The maximum instantaneous d-shell moment and maximum lasting d-shell moment of 7 crystals that contain arsenic were computed at the PBEsol+DMFT level with w2dynamics. The table below collects the results. Before these calculations, the structures had been relaxed with PBEsol. The DMFT results are for the paramagnetic state at 600 K. The mean atomic mass required no calculation. It was determined from the formula of each crystal.

| crystal | max. instantaneous moment of a d shell (μB) | mean atomic mass (u) | max. lasting moment of a d shell (μB) |
|---|---|---|---|
| CaMnAsF (P4/nmm) | 4.4 | 47 | 4.35 |
| MnPbAsF (P4/nmm) | 4.4 | 89 | 4.33 |
| Fe2As2O7 (C2/m) | 3.9 | 34 | 3.84 |
| CaMn2As2 (P-3m1) | 3.2 | 60 | 2.89 |
| SrMnNiAs2 (I-4m2) | 3.0 | 70 | 2.62 |
| Mn3As (Pm-3n) | 2.4 | 60 | 1.35 |
| Fe3As (Pm-3n) | 2.2 | 61 | 1.61 |

A larger maximum instantaneous d-shell moment generally went together with a larger maximum lasting d-shell moment. Against this tendency, the maximum lasting d-shell moment of Mn3As (1.35 μB) was smaller than that of Fe3As (1.61 μB), even though its maximum instantaneous d-shell moment was larger (2.4 μB against 2.2 μB).